## Volume per atom, Young's modulus and birefringence in a set of crystals that contain aluminium

The table lists the volume per atom, Young's modulus and birefringence of 11 crystals that contain aluminium. All values were calculated with PBE in VASP.

| crystal | structure | volume per atom (Å³) | Young's modulus (GPa) | birefringence, extraordinary less ordinary index |
|---|---|---|---|---|
| GaAl3As4 | P-43m | 23.60 | 99.8 | 0.0000 |
| Al3AsP2 | P3m1 | 21.72 | 112.1 | -0.0017 |
| Al5AuS8 | F-43m | 18.73 | 90.0 | 0.0000 |
| LiAl5S8 | F-43m | 18.19 | 97.3 | 0.0000 |
| BaTiAlBO6 | R3 | 13.51 | 63.8 | -0.1926 |
| K2LiAlF6 | Fm-3m | 12.68 | 58.7 | 0.0000 |
| YAlO3 | P6_3/mmc | 12.00 | 216.1 | -0.0425 |
| LuAl2BiO6 | R3 | 10.87 | 224.8 | -0.0172 |
| Al3BiO6 | R3 | 10.30 | 223.7 | 0.0000 |
| ScAlN2 | R-3m | 10.00 | 360.8 | -0.0247 |
| AlBN2 | P3m1 | 8.35 | 344.7 | -0.0090 |

ScAlN2 has the highest Young's modulus in the table, at 360.8 GPa. K2LiAlF6 has the lowest, at 58.7 GPa. Where the Young's modulus is higher, the volume per atom is usually smaller. GaAl3As4 and K2LiAlF6 go against this tendency. The Young's modulus of GaAl3As4 is higher, at 99.8 GPa against 58.7 GPa. Yet its volume per atom is larger, at 23.60 Å³ against 12.68 Å³.